# Calculated lattice parameter c, density and lattice parameter b of crystals of space group P2/m that contain oxygen

The table below covers 6 crystals of space group P2/m that contain oxygen. For each one it gives the lattice parameter c, density and lattice parameter b as I computed them with revPBE in SIESTA. revPBE usually gives volumes slightly larger than measured, so the densities come out slightly too low.

```
crystal,c (Å),density (g/cm³),b (Å)
TiSi3O8,8.798,4.08,2.764
Si3GeO8,8.681,4.56,2.769
HfSi3O8,8.929,5.80,2.850
Si3SnO8,8.939,4.91,2.859
Ti3NbO8,9.464,4.51,2.996
ScInCu2O4,6.140,5.16,3.329
```

As far as I can tell, the lattice parameter c doesn't follow the density here, in either direction. Of all the entries, Ti3NbO8 comes out with the largest lattice parameter c (9.464 Å), while the smallest lattice parameter c belongs to ScInCu2O4 (6.140 Å).